The Poisson's ratio, shear modulus, volume per atom and transverse speed of sound of crystals of four elements

Calculations with PET-OMAD-S in UPET give the Poisson's ratio, shear modulus, volume per atom and transverse speed of sound of the 11 crystals of four elements listed below.

```
crystal              Poisson's ratio  shear modulus (GPa)  volume per atom (Å³)  transverse speed of sound (km/s)
TlBiTeSe (C2/m)               0.2967                 17.2                 30.92                             1.437
Li3NbTeS3 (R3m)               0.2704                  5.3                 28.43                             1.465
Zn3CdTeSe3 (R3m)              0.3163                 23.3                 25.13                             2.048
Ga4SbAsP2 (Pm)                0.2635                 37.2                 22.64                             2.747
YAl2InAs4 (P4/mmm)            0.3117                 33.4                 21.13                             2.470
Zn2GaAgS4 (Pmn2_1)            0.3323                 27.5                 20.07                             2.466
In7Cu2Ag2Au (P2)              0.4367                  9.4                 19.97                             1.007
Li4Mg3ZnAs4 (P-43m)           0.2003                 34.7                 18.80                             3.180
Zr3HfSi3Ge (Pm)               0.2401                 84.1                 17.40                             3.403
Pd3PtSiGe3 (Imm2)             0.3823                 37.5                 15.13                             1.896
Y9Sc2InN12 (C2/m)             0.2210                115.8                 13.61                             4.407
```

In general, the shear modulus is higher where the transverse speed of sound is higher, though not in every case. YAl2InAs4 and Pd3PtSiGe3 go against the tendency. With 2.470 km/s against 1.896 km/s, the transverse speed of sound of YAl2InAs4 is higher, while its shear modulus, 33.4 GPa, is lower than that of Pd3PtSiGe3, 37.5 GPa. The 3 crystals that contain tellurium have a mean transverse speed of sound of 1.650 km/s, the others one of 2.697 km/s.